## Calculated density and mean nearest-neighbour distance for crystals that contain manganese

Listed below are the density and mean nearest-neighbour distance of 11 crystals that contain manganese, as calculated with PET-OMat-S in UPET. No calculation is involved in the mean atomic mass. It is fixed by the formula. Bear in mind that some of these crystals exist only on paper, and calculations like these don't show which ones can be made.

| crystal | density (g/cm³) | mean atomic mass (u) | mean nearest-neighbour distance (Å) |
|---|---|---|---|
| MnFe2Co3 (P4/mmm) | 8.7 | 57 | 2.472 |
| NaMnF4 (Cmmm) | 3.1 | 26 | 1.990 |
| Mn3Si (Fm-3m) | 7.2 | 48 | 2.433 |
| Mn3Zn4W (P4/mmm) | 9.0 | 76 | 2.609 |
| MnCu (R-3m) | 8.1 | 59 | 2.552 |
| Cs2MnAuCl6 (P-3m1) | 4.0 | 73 | 2.760 |
| Mn3CdTe4 (P-3m1) | 6.6 | 98 | 2.890 |
| TaMnC2 (Amm2) | 11.3 | 65 | 1.894 |
| MnSnAs2O8 (C2/m) | 4.6 | 38 | 1.772 |
| MnWMoB2 (Cmmm) | 11.2 | 71 | 2.141 |
| MnAg2Si (Heusler) | 7.6 | 75 | 2.764 |

Mn3CdTe4 has the largest mean nearest-neighbour distance of all entries (2.890 Å), while MnSnAs2O8 has the smallest (1.772 Å). In most cases, the crystal with the higher mean atomic mass also has the larger mean nearest-neighbour distance. TaMnC2 and Mn3Si go against this tendency. With a mean atomic mass of 65 u, TaMnC2 is above Mn3Si (48 u), while the mean nearest-neighbour distance of TaMnC2, 1.894 Å, is smaller than that of Mn3Si, 2.433 Å.